Point defects in crystals that contain zinc: gap between filled and empty levels, outward shift of the neighbours and maximum shift of a host atom

The table below lists gap between filled and empty levels, outward shift of the neighbours and maximum shift of a host atom for 7 point defects in crystals that contain zinc, all calculated with PBE in VASP.

| crystal | crystal structure | defect | gap between filled and empty levels (eV) | mean outward shift of neighbours (Å) | max. shift of a host atom (Å) |
|---|---|---|---|---|---|
| Zn4TeSe3 | P-43m | Se-on-Te antisite, cell of 32 atoms | 0.942 | -0.126 | 0.126 |
| ZnCd3Se2S2 | P3m1 | S-on-Se antisite (next to 3 Cd and 1 Zn), cell of 32 atoms | 0.793 | -0.083 | 0.113 |
| BaZnPF | P4/nmm | P-on-Zn antisite, cell of 32 atoms | 0.000 | -0.067 | 0.130 |
| MgZnO2 | R-3m | Mg-on-Zn antisite, cell of 28 atoms | 2.540 | -0.029 | 0.029 |
| MgZn5O6 | Cm | Mg-on-Zn antisite (site 5 of 5), cell of 24 atoms | 1.261 | -0.019 | 0.029 |
| MgZnCdO3 | P3m1 | Cd vacancy, cell of 23 atoms | 0.000 | 0.102 | 0.114 |
| ZnCd3Se4 | P3m1 | Cd-on-Se antisite (site 4 of 4), cell of 32 atoms | 0.040 | 0.153 | 0.518 |

In this set, the outward shift of the neighbours does not follow the gap between filled and empty levels in any recognizable way. Split by whether they contain cadmium, the crystals give mean outward shifts of the neighbours of 0.057 Å for the 3 that do and -0.060 Å for the others.